Calculated band gap and effective electron mass for crystals that contain nitrogen

The table holds calculated band gap and effective electron mass. It covers 11 crystals that contain nitrogen. The calculations used LDA in CP2K. Structures: relaxed first with PBE+D3(BJ), a separate method. Mean atomic mass comes from the chemical formula alone, not from the calculations.

```
crystal    structure  band gap (eV)  electron mass (mₑ)  mean atomic mass (u)
AlB7N8            Cm            1.8                 1.0                  13.4
ScB7N8          Amm2            1.4                 1.2                  14.5
InB7N8          Amm2            0.3                 0.6                  18.9
Al3InB4N8       Pmm2            0.5                 0.6                  21.9
AsPN2Cl4          Cm            2.6                 3.0                  34.5
B4PN3           Imm2            0.5                 0.3                  14.5
AlB7N8          Amm2            2.2                 0.6                  13.4
AlB7N8          Pmm2            2.1                 0.6                  13.4
SbPN2Cl4          Cm            2.3                 1.3                  40.3
ScBN2             R3            0.5                 0.4                  20.9
Al3GaB4N8       Pmm2            2.4                 0.7                  19.1
```

The band gap and the effective electron mass tend to rise together. A larger band gap usually comes with a larger effective electron mass. An exception: AlB7N8 (Amm2) has a larger band gap than ScB7N8 (2.2 eV against 1.4 eV). Its effective electron mass is smaller all the same (0.6 mₑ against 1.2 mₑ). Crystals that contain phosphorus: 3 entries, mean effective electron mass 1.5 mₑ. All others: mean effective electron mass 0.7 mₑ.